Calculated data: volume per atom and density of 9 crystals that contain sodium. Method: PBE. Program: the unnamed code. The mean atomic mass is not a calculated result. It follows from the formula.

| crystal | structure | volume per atom (Å³) | density (g/cm³) | mean atomic mass (u) |
|---|---|---|---|---|
| Na4CdIr | F-43m | 21.2 | 5.2 | 66 |
| NaVSe2 | R-3m | 22.5 | 4.3 | 58 |
| NaIr2 | I4/mmm | 21.7 | 10.4 | 136 |
| NaIr2 | rutile | 21.4 | 10.5 | 136 |
| NaH8 | Pm-3m | 7.1 | 0.8 | 3 |
| NaBe2 | P4/nmm | 20.5 | 1.1 | 14 |
| NaAg | WC type | 21.5 | 5.1 | 65 |
| NaC2 | Pmmn | 14.8 | 1.8 | 16 |
| NaTi | R-3m | 21.4 | 2.7 | 35 |

NaVSe2 has the largest volume per atom in the table, 22.5 Å³. NaH8 has the smallest volume per atom, 7.1 Å³. A larger volume per atom mostly goes with a higher mean atomic mass in this table.

NaVSe2 goes against this: its volume per atom is larger than that of NaIr2 (rutile) (22.5 Å³ against 21.4 Å³), yet its mean atomic mass is lower (58 u against 136 u). For Na4CdIr and NaIr2 (rutile), the volume per atom is close (21.2 Å³, 21.4 Å³). The mean atomic mass is 66 u for Na4CdIr and 136 u for NaIr2 (rutile).